### Calculated electron affinity and minimum direct gap of films with (110) faces that contain oxygen

This table lists the electron affinity and minimum direct gap of 10 films with (110) faces that contain oxygen, which I calculated with PBE+D3(BJ) in VASP 6.6.1. I took the crystal structures as relaxed with PBE and did not relax them again.

| crystal | crystal structure | film | electron affinity (eV) | minimum direct gap (eV) |
|---|---|---|---|---|
| NaAgO(110) | half-Heusler | 6.0 Å | 3.50 | 0.457 |
| SiO2(110) | rutile | 15.0 Å | 4.06 | 3.839 |
| MgO(110) | rock salt | 16.5 Å | 2.56 | 2.099 |
| Si4SeO7(110) | – | 12 Å, Se at the surface | 3.89 | 2.712 |
| Ge2N2O(110) | Imm2 | 11.8 Å | 5.13 | 1.866 |
| SnSiO4(110) | I4_1/amd | 4.6 Å | 6.14 | 1.739 |
| LaSO(110) | Cmce | 8.2 Å | 1.84 | 2.052 |
| Si4SO7(110) | – | 12 Å, S at the surface | 4.03 | 3.113 |
| Na2HgO2(110) | I4/mmm | 9.8 Å | 2.88 | 1.951 |
| CaO(110) | rock salt | 10.2 Å | 1.44 | 2.210 |

Of all the crystals here, SiO2(110) has the largest minimum direct gap (3.839 eV) and NaAgO(110) the smallest minimum direct gap (0.457 eV). Across this table, the minimum direct gap shows no clear dependence on the electron affinity. I split the table into the 4 crystals that contain silicon and the others. The mean minimum direct gap is 2.851 eV for the first group and 1.772 eV for the second.